The 9 crystals with the cubic perovskite structure in the table below are compared by their minimum direct gaps, which were computed with PySCF at the HSE06 level. These calculations start from crystal structures which had been relaxed with r2SCAN beforehand. The mean atomic mass is included for comparison, and it is obtained from the chemical formula rather than from the calculations.

| crystal | minimum direct gap (eV) | mean atomic mass (u) |
|---|---|---|
| PbZrO3 | 3.4 | 69.3 |
| CaSnO3 | 4.0 | 41.4 |
| SnPbO3 | 3.7 | 74.8 |
| SrTiO3 | 3.6 | 36.7 |
| SrHfO3 | 5.8 | 62.8 |
| SrZrO3 | 5.2 | 45.4 |
| BaGeO3 | 0.5 | 51.6 |
| TiGeO3 | 3.2 | 33.7 |
| SrSnO3 | 3.4 | 50.9 |

In this table, the minimum direct gap and the mean atomic mass do not seem to be related in any clear way. For the series SrTiO3 3.6 eV, SrZrO3 5.2 eV, SrHfO3 5.8 eV, in which a single element moves down its group of the periodic table, each step brings an increase in minimum direct gap.